### Elastic constant C11, Debye temperature and density across a set of crystals of space group P3m1 that contain selenium

The table below gives the elastic constant C11, Debye temperature and density of 15 crystals of space group P3m1 that contain selenium, calculated with SevenNet-0 in SevenNet 0.13.0.

\begin{tabular}{lrrr}
\hline
crystal & C11 (GPa) & elastic Debye temperature (K) & density (g/cm³) \\
\hline
Hg6TeSe5 & 49 & 108.54 & 7.50 \\
Hg3TeSeS & 51 & 114.54 & 7.37 \\
HgCdSe2 & 58 & 138.01 & 6.42 \\
Cd6TeSe5 & 57 & 156.40 & 5.35 \\
Zn2HgTe2Se & 58 & 157.41 & 6.18 \\
ZnHgSe2 & 65 & 165.09 & 6.48 \\
Cd3HgSe2S2 & 66 & 170.75 & 5.57 \\
Zn3Te2Se & 68 & 195.95 & 5.32 \\
Zn4TeSe3 & 77 & 215.35 & 5.18 \\
Mg3HgSe2S2 & 69 & 222.42 & 3.95 \\
Zn6TeSe5 & 81 & 225.24 & 5.14 \\
Zn2Cd2SeS3 & 80 & 225.90 & 4.61 \\
Mg4TeSe3 & 64 & 236.01 & 3.34 \\
Mg3HgSeS3 & 69 & 236.66 & 3.75 \\
Li3LaSeC & 118 & 378.43 & 4.33 \\
\hline
\end{tabular}

The highest Debye temperature in the table belongs to Li3LaSeC, at 378.43 K, and the lowest to Hg6TeSe5, at 108.54 K. A higher Debye temperature usually goes with a lower density in this table. This is a tendency, and it has exceptions. A counterexample is ZnHgSe2, which has a higher Debye temperature than Cd6TeSe5 (165.09 K against 156.40 K) and still a density that is higher (6.48 g/cm³ against 5.35 g/cm³). Here is a further case. Compare Zn2Cd2SeS3, whose Debye temperature is 225.90 K, with Mg3HgSe2S2, whose Debye temperature is 222.42 K. Although Zn2Cd2SeS3 has the higher Debye temperature, its density of 4.61 g/cm³ is higher than the 3.95 g/cm³ found for Mg3HgSe2S2.